The following table holds calculated values of the volume per atom, elastic constant C12 and elastic constant C13 for 7 crystals of space group R3m. The calculations were done with MACE-MPA-0 in MACE 0.3.16.

| crystal | volume per atom (Å³) | C12 (GPa) | C13 (GPa) |
|---|---|---|---|
| MgAlGa3CdO8 | 11.08 | 119 | 92.5 |
| HfSi4C5 | 11.69 | 119 | 106.1 |
| Al3Ga2AsN4 | 13.34 | 94 | 49.8 |
| Al5Sb2As3 | 25.68 | 43 | 40.0 |
| AlGa3Sb2As2 | 26.78 | 34 | 28.4 |
| GaIn3Sb4 | 34.54 | 29 | 24.4 |
| Mn4Te2SeS | 28.66 | 26 | 23.3 |

Where the elastic constant C12 is higher, the volume per atom is mostly smaller. This does not hold for GaIn3Sb4 and Mn4Te2SeS. The elastic constant C12 of GaIn3Sb4 is higher (29 GPa against 26 GPa), but its volume per atom is larger, at 34.54 Å³ against 28.66 Å³.